This table gives calculated band gap, ionisation energy and electron affinity for 7 films that contain hafnium. The calculations used WC and were run in GPAW 26.7.0. The crystal structures were relaxed beforehand with PBEsol.

```
crystal         crystal structure                     film  band gap (eV)  ionisation energy (eV)  electron affinity (eV)
Zr3Hf2O10(110)                  –   7 Å, Hf at the surface           3.32                     6.1                     2.8
HfGeO4(100)                 I-4m2                    7.7 Å           2.75                     6.7                     3.9
HfO2(100)                       –   12 Å, O at the surface           3.85                     7.8                     3.9
HfTiO4(100)                  Pmma                    5.8 Å           2.19                     6.6                     4.4
Hf5Se2O8(100)                   –  12 Å, Se at the surface           0.24                     5.3                     5.1
Hf5S2O8(100)                    –   12 Å, S at the surface           1.38                     6.6                     5.2
HfTiSe4(010)                   Pc                   12.9 Å           0.55                     5.7                     5.2
```

The highest ionisation energy belongs to HfO2(100) (7.8 eV), the lowest to Hf5Se2O8(100) (5.3 eV). There is a general tendency for the ionisation energy to be higher when the band gap is larger. The tendency does not hold for Zr3Hf2O10(110) and HfTiO4(100): Zr3Hf2O10(110) has the larger band gap of the two, 3.32 eV against 2.19 eV, but its ionisation energy, 6.1 eV, is lower than that of HfTiO4(100), 6.6 eV.